Calculated minimum direct gap, density and volume per atom for crystals that contain hydrogen

For 8 crystals that contain hydrogen, I calculated the minimum direct gap, density and volume per atom with PBE in Quantum ESPRESSO, and the results are in the table below. Only the mean atomic mass is not a result of the calculations, since it follows from the formula.

| crystal | mean atomic mass (u) | minimum direct gap (eV) | density (g/cm³) | volume per atom (Å³) |
|---|---|---|---|---|
| HgHF (half-Heusler) | 74 | 1.331 | 8.7 | 14.0 |
| CdHBrO (P6_3mc) | 52 | 1.586 | 5.0 | 17.5 |
| InHO (Fddd) | 44 | 2.309 | 5.9 | 12.3 |
| AlH3Se3 (P2_12_12_1) | 38 | 1.694 | 3.7 | 17.3 |
| YHO (Fddd) | 35 | 2.592 | 4.1 | 14.2 |
| NaZnHCl2 (Pmmm) | 32 | 3.323 | 3.0 | 17.8 |
| Sc2GaH9 (P-3m1) | 14 | 2.324 | 1.8 | 13.2 |
| AlH3 (Pnnm) | 8 | 3.314 | 1.3 | 9.8 |

In terms of minimum direct gap, the range runs from 1.331 eV for HgHF up to 3.323 eV for NaZnHCl2. There is a tendency for a larger minimum direct gap to come with a lower mean atomic mass. InHO and AlH3Se3 go the other way. The minimum direct gap is 2.309 eV for InHO and 1.694 eV for AlH3Se3, so larger for InHO, but the mean atomic mass of InHO is higher, 44 u against 38 u. Although InHO and Sc2GaH9 are nearly matched in minimum direct gap (2.309 eV and 2.324 eV), their mean atomic mass is quite different, 44 u for InHO and 14 u for Sc2GaH9.

Densities from PBE tend to be slightly too low, because the volumes it gives are usually slightly larger than measured.